The table below lists the outward shift of the neighbours, maximum shift of a host atom and defect formation energy of 13 magnesium vacancies, all calculated with PET-OMAD-S in UPET.

\begin{tabular}{lrrrrr}
\hline
crystal & crystal structure & defect & mean outward shift of neighbours (Å) & max. shift of a host atom (Å) & defect formation energy (eV) \\
\hline
MgAg & P3m1 & Mg vacancy (site 1 of 6), cell of 47 atoms & 0.0 & 0.05 & 0.95 \\
Mg2Sn & antifluorite & Mg vacancy, cell of 23 atoms & -0.1 & 0.05 & 1.37 \\
MgIn2 & C2/m & Mg vacancy, cell of 26 atoms & 0.0 & 0.06 & 0.34 \\
MgIn3Pt2 & R3m & Mg vacancy, cell of 23 atoms & 0.1 & 0.09 & 2.25 \\
MgZn2 & cubic Laves & Mg vacancy, cell of 23 atoms & 0.0 & 0.12 & 1.06 \\
Mg4P2Se & P4/mmm & Mg vacancy (next to 2 P and 2 Se), cell of 27 atoms & 0.1 & 0.13 & 1.93 \\
Mg5Au & R32 & Mg vacancy (next to 2 Au and 10 Mg), cell of 23 atoms & 0.0 & 0.23 & 0.69 \\
Mg3CdCu8 & P-4m2 & Mg vacancy (next to 12 Cu and 4 Mg), cell of 23 atoms & 0.0 & 0.23 & 1.75 \\
MgSe3N & – & Mg vacancy, sheet, cell of 29 atoms & -0.1 & 0.24 & 2.73 \\
MgZnTe2 & P3m1 & Mg vacancy, cell of 35 atoms & -0.3 & 0.33 & 3.10 \\
Mg3Sb2 & P-3m1 & Mg vacancy (7-fold site), −1.5\% biaxial strain in the (0001) plane, cell of 44 atoms & -0.1 & 0.36 & 1.53 \\
Li2Mg3Au & P-3m1 & Mg vacancy (8-fold site), cell of 35 atoms & -0.4 & 0.55 & 0.97 \\
Mg4Pd3 & R-3 & Mg vacancy (next to 2 Mg and 6 Pd), cell of 27 atoms & -0.3 & 2.47 & -0.95 \\
\hline
\end{tabular}

Of all the crystals in the table, the Mg vacancy in MgZnTe2 has the highest defect formation energy, 3.10 eV, and the Mg vacancy in Mg4Pd3 the lowest, −0.95 eV. Between the defect formation energy and the outward shift of the neighbours no clear relation can be seen in this table.